**Crystals that contain tantalum, calculated bulk modulus, Young's modulus and density**

The bulk modulus, Young's modulus and density of 13 crystals that contain tantalum in this table come from MACE-MPA-0 calculations in MACE 0.3.16. Unlike the other columns, mean atomic mass needs no calculation beyond the formula.

```json
[
  {"crystal": "TaNbMo", "structure": "P3m1", "bulk modulus (GPa)": 232.74, "mean atomic mass (u)": 123, "Young's modulus (GPa)": 154.1, "density (g/cm³)": 11.9},
  {"crystal": "TaCu", "structure": "R-3m", "bulk modulus (GPa)": 140.82, "mean atomic mass (u)": 122, "Young's modulus (GPa)": 94.6, "density (g/cm³)": 13.3},
  {"crystal": "TaPt7Si8", "structure": "Pm", "bulk modulus (GPa)": 189.78, "mean atomic mass (u)": 111, "Young's modulus (GPa)": 177.8, "density (g/cm³)": 12.0},
  {"crystal": "Ti2TaNbMo4", "structure": "P2_1/m", "bulk modulus (GPa)": 212.56, "mean atomic mass (u)": 94, "Young's modulus (GPa)": 177.2, "density (g/cm³)": 9.5},
  {"crystal": "ScTaFe", "structure": "Fmmm", "bulk modulus (GPa)": 130.23, "mean atomic mass (u)": 94, "Young's modulus (GPa)": 98.6, "density (g/cm³)": 9.4},
  {"crystal": "Ta3NbCr8", "structure": "P3m1", "bulk modulus (GPa)": 216.45, "mean atomic mass (u)": 88, "Young's modulus (GPa)": 203.0, "density (g/cm³)": 10.4},
  {"crystal": "TaVN", "structure": "Cm", "bulk modulus (GPa)": 247.44, "mean atomic mass (u)": 82, "Young's modulus (GPa)": 236.0, "density (g/cm³)": 11.2},
  {"crystal": "TaNbC2", "structure": "Cm", "bulk modulus (GPa)": 312.57, "mean atomic mass (u)": 74, "Young's modulus (GPa)": 232.5, "density (g/cm³)": 10.5},
  {"crystal": "LuTaO4", "structure": "C2", "bulk modulus (GPa)": 141.59, "mean atomic mass (u)": 70, "Young's modulus (GPa)": 157.5, "density (g/cm³)": 9.1},
  {"crystal": "BaTaAlPbO6", "structure": "F-43m", "bulk modulus (GPa)": 163.09, "mean atomic mass (u)": 65, "Young's modulus (GPa)": 223.0, "density (g/cm³)": 8.4},
  {"crystal": "Ca2TaBiO6", "structure": "C2/m", "bulk modulus (GPa)": 133.41, "mean atomic mass (u)": 57, "Young's modulus (GPa)": 137.2, "density (g/cm³)": 6.5},
  {"crystal": "Zr2TiTaSi8", "structure": "P2", "bulk modulus (GPa)": 163.29, "mean atomic mass (u)": 53, "Young's modulus (GPa)": 247.7, "density (g/cm³)": 5.8},
  {"crystal": "RbLiTaNbO6", "structure": "R3m", "bulk modulus (GPa)": 110.43, "mean atomic mass (u)": 46, "Young's modulus (GPa)": 99.3, "density (g/cm³)": 5.7}
]
```

Where the density is higher, the mean atomic mass is usually higher too. TaNbC2 does not fit this trend. Its density is higher than that of ScTaFe (10.5 g/cm³ against 9.4 g/cm³), yet its mean atomic mass is lower (74 u against 94 u). More room per atom explains why ScTaFe is less dense than TaNbC2 even with heavier atoms: the volume per atom is 16.594 Å³ for ScTaFe and 11.728 Å³ for TaNbC2. Among the 4 crystals that contain oxygen, the mean density is 7.4 g/cm³. Among the others it is 10.4 g/cm³. The density is highest for TaCu, at 13.3 g/cm³, and lowest for RbLiTaNbO6, at 5.7 g/cm³.